Below are the minimum direct gap, electron affinity, ionisation energy and surface energy of 9 films with (010) faces. Every value was computed with PBEsol using GPAW 26.7.0.

```json
[
  {"crystal": "Sc2AlIn3N6(010)", "crystal structure": "C2/m", "film": "9.6 Å", "minimum direct gap (eV)": 0.4, "electron affinity (eV)": 3.61, "ionisation energy (eV)": 4.01, "surface energy (J/m²)": 1.9},
  {"crystal": "PbTe(010)", "crystal structure": "NiAs type", "film": "11.6 Å", "minimum direct gap (eV)": 0.2, "electron affinity (eV)": 4.36, "ionisation energy (eV)": 4.58, "surface energy (J/m²)": 0.3},
  {"crystal": "NaLiS2(010)", "crystal structure": "C2/m", "film": "9.2 Å", "minimum direct gap (eV)": 1.5, "electron affinity (eV)": 3.62, "ionisation energy (eV)": 4.89, "surface energy (J/m²)": 0.4},
  {"crystal": "Si2GeSnC2(010)", "crystal structure": "Cm", "film": "3.4 Å", "minimum direct gap (eV)": 1.5, "electron affinity (eV)": 3.75, "ionisation energy (eV)": 5.05, "surface energy (J/m²)": 0.9},
  {"crystal": "Ag2GeS3(010)", "crystal structure": "Cmc2_1", "film": "6.9 Å", "minimum direct gap (eV)": 1.2, "electron affinity (eV)": 4.47, "ionisation energy (eV)": 5.70, "surface energy (J/m²)": 0.2},
  {"crystal": "SrSO3(010)", "crystal structure": "P2_1/m", "film": "7.9 Å", "minimum direct gap (eV)": 4.0, "electron affinity (eV)": 1.77, "ionisation energy (eV)": 5.74, "surface energy (J/m²)": 0.6},
  {"crystal": "PbSO3(010)", "crystal structure": "P2_1/m", "film": "10.6 Å", "minimum direct gap (eV)": 3.0, "electron affinity (eV)": 2.85, "ionisation energy (eV)": 5.81, "surface energy (J/m²)": 0.5},
  {"crystal": "TaNbO5(010)", "crystal structure": "P2_1/m", "film": "9.6 Å", "minimum direct gap (eV)": 2.1, "electron affinity (eV)": 4.17, "ionisation energy (eV)": 6.20, "surface energy (J/m²)": 0.8},
  {"crystal": "In2SiSnO7(010)", "crystal structure": "Cm", "film": "13.3 Å", "minimum direct gap (eV)": 2.0, "electron affinity (eV)": 4.99, "ionisation energy (eV)": 6.99, "surface energy (J/m²)": 1.0}
]
```

The table shows no clear relationship between the minimum direct gap and the surface energy. In this set, Ag2GeS3(010) has the lowest surface energy, at 0.2 J/m², and Sc2AlIn3N6(010) the highest surface energy, at 1.9 J/m². Taking only the 4 crystals that contain sulfur, the mean surface energy is 0.4 J/m². For the others it is 1.0 J/m².